The band gaps of crystals of four elements

For 21 crystals of four elements, the band gaps were calculated with HSE06, using the unnamed plane-wave code. The table collects the results. The geometries are those obtained by relaxing each crystal with PBEsol. No calculation enters the mean atomic mass, which is fixed by the formula of each crystal.

```
crystal	structure	band gap (eV)	mean atomic mass (u)
AlCuC2O6	R-3	3.42	21.1
Na6WGeO8	P2	4.61	32.7
MgAlInO4	R3m	4.30	32.9
ZrTiGe2O8	C222	4.55	34.4
Li12Au4SO11	Amm2	2.88	38.5
YSc2Ga2N5	R-3m	2.06	38.8
SrCaRu2O6	P4/nbm	0.00	42.6
K2TaNbO6	P4/mmm	2.88	44.8
KLaCrO3	Imm2	2.30	46.3
La2YAlO6	P4/mmm	3.23	49.0
La2AlRuO6	Fm-3m	0.00	50.2
Al2InAsP2	P3m1	2.04	50.9
KY2CuS4	Cmcm	1.87	51.1
LaTa2AgO7	I-4m2	2.64	65.5
Cs4HfGeCl12	R-3m	3.96	67.1
HfRu2PbO6	P4/mmm	0.00	68.4
CrW2MoN4	Cm	0.00	71.5
Ta5Cr2WN8	C2/m	0.00	81.5
Cs3Sn2PbBr9	P-3m1	1.10	104.2
Cs2GePbI6	Fm-3m	1.19	130.7
Hg6Te3SeS2	P31m	0.00	144.1
```

Crystals with a higher mean atomic mass mostly have a smaller band gap. Compare Cs4HfGeCl12 with SrCaRu2O6: a higher mean atomic mass for Cs4HfGeCl12 (67.1 u against 42.6 u) comes with a larger band gap (3.96 eV against 0.00 eV). The mean atomic mass hardly separates La2AlRuO6 from Al2InAsP2 (50.2 u against 50.9 u). Their band gaps, 0.00 eV and 2.04 eV, differ clearly.